Here we list maximum zone-centre phonon frequency without LO shift, density and minimum optical phonon frequency for 7 crystals of space group C2/c. The calculations used PET-OMat-S and were run in UPET.

| crystal | max. phonon at Γ, no LO shift (cm⁻¹) | density (g/cm³) | min. optical phonon at Γ (cm⁻¹) |
|---|---|---|---|
| ScTaO4 | 794.65 | 7.070 | 97 |
| Ba2MnO3 | 557.38 | 5.514 | 50 |
| VWN2 | 669.56 | 11.450 | -68 |
| In2AuSn2 | 131.15 | 8.514 | 30 |
| K3GaP2 | 468.19 | 1.822 | 26 |
| LaTaO4 | 777.17 | 7.552 | 94 |
| YTaO4 | 794.13 | 7.360 | 110 |

Sorting by minimum optical phonon frequency roughly sorts by maximum zone-centre phonon frequency without LO shift too. Crystals with a higher minimum optical phonon frequency mostly have a higher maximum zone-centre phonon frequency without LO shift. One exception is In2AuSn2. It has a higher minimum optical phonon frequency than VWN2 (30 cm⁻¹ against -68 cm⁻¹), but its maximum zone-centre phonon frequency without LO shift is lower (131.15 cm⁻¹ against 669.56 cm⁻¹). The 4 crystals that contain oxygen have a mean minimum optical phonon frequency of 88 cm⁻¹. The others have a mean of -4 cm⁻¹. In the phonon table, imaginary frequencies have a minus sign. Any structure with such a frequency is not stable in this form.